This table records the mean nearest-neighbour distance, density and density of states near the Fermi level obtained for 16 crystals that contain cerium. All values were calculated with PBEsol in VASP.

```
crystal              structure  mean nearest-neighbour distance (Å)  density (g/cm³)  DOS within 0.2 eV of the Fermi level (states/eV per atom)
CeSm                    P4/mmm                                 3.33             8.89                                                        5.1
Ce2TiAlO6               P4/mmm                                 2.04             6.72                                                        1.3
CeVO3         cubic perovskite                                 2.06             7.17                                                        1.5
CeCu2BiSe2O2              P4mm                                 2.40             8.25                                                        1.2
CeHf                      R-3m                                 3.17            11.29                                                        2.4
CeCdPd                   P-62m                                 2.87             9.13                                                        2.7
CePt                 CsCl type                                 3.04            12.92                                                        3.1
CeCu2Si2                I4/mmm                                 2.51             6.80                                                        1.3
CeIn3Cd2Rh               P-4m2                                 2.86             8.52                                                        1.2
CeZrNi4                  F-43m                                 2.60             9.13                                                        1.5
LaCeH4                    R-3m                                 2.35             5.69                                                        1.3
CeLuMgGe2                 Cmmm                                 2.75             7.40                                                        1.3
CeCO                      C2/m                                 1.98             6.49                                                        1.5
CeNi2Si2                I4/mmm                                 2.46             6.94                                                        1.2
CeC                  rock salt                                 2.56             7.51                                                        0.9
CeZr                      R-3m                                 3.20             8.04                                                        2.3
```

Of all entries, the density of CePt was highest (12.92 g/cm³), and that of LaCeH4 was lowest (5.69 g/cm³). A larger mean nearest-neighbour distance generally went together with a higher density. Against this tendency, the density of CeZr (8.04 g/cm³) was lower than that of CeZrNi4 (9.13 g/cm³), even though its mean nearest-neighbour distance was larger (3.20 Å against 2.60 Å). The mean nearest-neighbour distance of CeHf (3.17 Å) was close to that of CeZr (3.20 Å). Their density, however, was clearly different, at 11.29 g/cm³ and 8.04 g/cm³.